# Results for crystals of space group Cmmm that contain oxygen: band gaps

The following table holds calculated values of the band gaps for 11 crystals of space group Cmmm that contain oxygen. The calculations were done with HSE06 in the unnamed code. All structures used here had first been relaxed with r2SCAN. The column with the mean atomic mass is given by the formula alone and is not a calculated result.

| crystal | mean atomic mass (u) | band gap (eV) |
|---|---|---|
| SrCaZr2O6 | 40.6 | 4.81 |
| ZrTi2Pb3O9 | 63.5 | 3.30 |
| IrRuO4 | 59.5 | 0.00 |
| SrCaTi2O6 | 31.9 | 3.36 |
| BaSrO4 | 48.2 | 4.23 |
| HfTi2Pb3O9 | 69.3 | 3.33 |
| SrCaHf2O6 | 58.1 | 5.30 |
| SrCu2O3 | 43.8 | 0.00 |
| VSnO4 | 38.9 | 2.75 |
| SiSn2PbO8 | 50.1 | 1.96 |
| KTaO3 | 53.6 | 3.63 |

No clear relation between the mean atomic mass and the band gap can be seen in this table. The 3 crystals that contain calcium have a mean band gap of 4.49 eV, and the others one of 2.40 eV.